## On the gap between filled and empty levels and defect formation energy of point defects in crystals that contain iodine

The table below collects the gap between filled and empty levels and defect formation energy of 7 point defects in crystals that contain iodine, all of them calculated with LDA in VASP.

| crystal | crystal structure | defect | gap between filled and empty levels (eV) | defect formation energy (eV) |
|---|---|---|---|---|
| RbKIBr | R3m | Br-on-I antisite, cell of 28 atoms | 3.68 | -0.42 |
| NaIO4 | I4_1/a | O vacancy, cell of 23 atoms | 1.74 | -0.08 |
| CsICl2 | R-3m | Cl-on-I antisite, cell of 32 atoms | 1.72 | 0.56 |
| La2I3Cl3 | Amm2 | La interstitial, cell of 25 atoms | 0.00 | 0.65 |
| Ba2I2O | Ibam | Li interstitial, cell of 31 atoms | 0.00 | 1.00 |
| Ba4ICl7 | Pm | H interstitial, cell of 25 atoms | 1.11 | 2.12 |
| Sr4SiIBr3 | P-43m | Br vacancy, cell of 35 atoms | 0.00 | 3.54 |

The defect formation energy broadly moves against the gap between filled and empty levels, so that crystals whose gap between filled and empty levels is larger tend to have a defect formation energy that is lower. Compare the H interstitial in Ba4ICl7 and the La interstitial in La2I3Cl3. Although the gap between filled and empty levels of the H interstitial in Ba4ICl7 is larger (1.11 eV against 0.00 eV), its defect formation energy (2.12 eV) is higher than the 0.65 eV of the La interstitial in La2I3Cl3.

Only neutral defects are treated, and each energy is for atoms exchanged with the pure elements.